We report the effective electron mass and mean nearest-neighbour distance of 8 crystals of space group Pmc2_1, calculated at the rev-vdW-DF2 level with VASP 6.6.1. Mean atomic masses are taken from the chemical formulas rather than from the calculations.

```
crystal   electron mass (mₑ)  mean atomic mass (u)  mean nearest-neighbour distance (Å)
GeSnTeSe                 0.2                  99.5                                 2.73
Sn2SeS                   0.2                  87.1                                 2.69
Ge2SeS                   0.2                  64.1                                 2.49
GeSnSeS                  0.3                  75.6                                 2.57
GePbS2                   0.3                  86.0                                 2.51
WMoTe3S                  0.5                 115.8                                 2.57
BaPbO2                   0.6                  94.1                                 2.44
WMoO6                    0.8                  47.0                                 1.79
```

- At the two ends of the mean nearest-neighbour distance range sit GeSnTeSe, with 2.73 Å, and WMoO6, with 1.79 Å.
- Crystals with a larger mean nearest-neighbour distance tend to have a smaller effective electron mass.
- GeSnSeS and Ge2SeS go against this trend: GeSnSeS has the larger mean nearest-neighbour distance of the two (2.57 Å against 2.49 Å), yet its effective electron mass is larger (0.3 mₑ against 0.2 mₑ).